### Point defects in crystals that contain tungsten and their maximum atomic spin moment and defect formation energy

This table holds the maximum atomic spin moment and defect formation energy of 6 point defects in crystals that contain tungsten. The numbers come from PBE+D3(BJ) calculations run in VASP.

| crystal | crystal structure | defect | max. spin moment of an atom (μB) | defect formation energy (eV) |
|---|---|---|---|---|
| TaVW2Se8 | Pmm2 | W vacancy (site 1 of 2), cell of 23 atoms | 0.94 | 4.6 |
| VWSe4 | P-6m2 | Se vacancy (next to 3 W), cell of 23 atoms | 0.85 | 3.2 |
| NbVW2S8 | Pmm2 | S vacancy (site 4 of 4), cell of 23 atoms | 0.00 | 2.1 |
| TiWTe2S2 | P-6m2 | S-on-W antisite, cell of 24 atoms | 0.30 | 1.5 |
| NbWTeS3 | P3m1 | Cu interstitial, cell of 25 atoms | 0.00 | 0.9 |
| VWSe2S2 | P3m1 | O interstitial, cell of 25 atoms | 0.09 | -0.3 |

The W vacancy in TaVW2Se8 has the highest defect formation energy in the table, with 4.6 eV. The O interstitial in VWSe2S2 has the lowest defect formation energy, with -0.3 eV. Crystals with a larger maximum atomic spin moment tend to have a higher defect formation energy as well. Not all crystals follow it. The O interstitial in VWSe2S2 has a larger maximum atomic spin moment than the S vacancy in NbVW2S8, 0.09 μB versus 0.00 μB. Its defect formation energy, however, is lower: -0.3 eV versus 2.1 eV.

Defect energies here refer to the pure elements as the source and sink of atoms. The defects are neutral.